Results for crystals of space group Pmmm: maximum zone-centre phonon frequency without LO shift, density, mean nearest-neighbour distance and minimum optical phonon frequency

For 14 crystals of space group Pmmm, the maximum zone-centre phonon frequency without LO shift, density, mean nearest-neighbour distance and minimum optical phonon frequency were calculated with PET-MAD-S 1.6, using UPET. The results are collected in the following table.

\begin{tabular}{lrrrr}
\hline
crystal & max. phonon at Γ, no LO shift (cm⁻¹) & density (g/cm³) & mean nearest-neighbour distance (Å) & min. optical phonon at Γ (cm⁻¹) \\
\hline
TiPb3F10 & 515.0 & 7.6 & 2.27 & -277.4 \\
HfPb3F10 & 522.9 & 8.4 & 2.32 & -110.4 \\
Y3ScGa2N6 & 642.6 & 5.8 & 2.33 & -246.1 \\
ZrPb3F10 & 511.7 & 7.6 & 2.33 & -114.1 \\
TaVSi2 & 428.8 & 8.4 & 2.54 & -140.9 \\
CaLiAlP2 & 410.8 & 1.9 & 2.56 & 61.3 \\
ZrTi2NbSi4 & 395.2 & 5.2 & 2.61 & -112.8 \\
HfTi7Si8 & 393.3 & 5.2 & 2.62 & 12.6 \\
ZrHfNb2Si4 & 360.1 & 7.0 & 2.62 & -115.0 \\
Zr2HfNbSi4 & 346.1 & 6.7 & 2.68 & -103.6 \\
ZrHf7Si8 & 342.4 & 9.2 & 2.69 & -58.3 \\
Ti2TaNbRu4 & 273.0 & 10.5 & 2.69 & 103.0 \\
Nb2AlCu & 345.8 & 7.4 & 2.74 & 69.8 \\
Ca3La3Sn2 & 200.2 & 5.1 & 3.51 & 36.4 \\
\hline
\end{tabular}

In most cases, a crystal with a higher maximum zone-centre phonon frequency without LO shift than another had a smaller mean nearest-neighbour distance. An exception was found in Y3ScGa2N6 and TiPb3F10. Although the maximum zone-centre phonon frequency without LO shift was higher for Y3ScGa2N6 (642.6 cm⁻¹) than for TiPb3F10 (515.0 cm⁻¹), the mean nearest-neighbour distance of Y3ScGa2N6 was larger: 2.33 Å against 2.27 Å. The phonon frequencies were listed with imaginary modes given as negative numbers. Any such mode meant that the structure, as built, was not stable.